**Results for crystals with the half-Heusler structure: minimum direct gap and effective electron mass**

Calculations with PBEsol in FLEUR were carried out for 9 crystals with the half-Heusler structure, and the resulting minimum direct gap and effective electron mass are collected below. The geometries were taken from an earlier relaxation with PBE.

| crystal | minimum direct gap (eV) | electron mass (mₑ) |
|---|---|---|
| ZrCoAs | 1.93 | 2.4 |
| ZrSO | 1.50 | 0.5 |
| HfPtGe | 1.06 | 0.3 |
| KNaO | 1.89 | 0.4 |
| HgHF | 1.24 | 0.2 |
| ZrPtGe | 1.72 | 1.1 |
| ZrCoP | 2.00 | 2.6 |
| HfPtSi | 2.10 | 1.0 |
| HfNiSi | 1.13 | 0.6 |

For ZrCoP, an effective electron mass of 2.6 mₑ is obtained, the largest in the table. The smallest, 0.2 mₑ, is obtained for HgHF. A larger minimum direct gap mostly goes with a larger effective electron mass. One departure from this is found for KNaO compared with HfNiSi. The minimum direct gap is larger for KNaO (1.89 eV against 1.13 eV), but the effective electron mass is smaller (0.4 mₑ against 0.6 mₑ). Among the 4 crystals that contain zirconium, the effective electron mass averages 1.6 mₑ, against 0.5 mₑ among the others.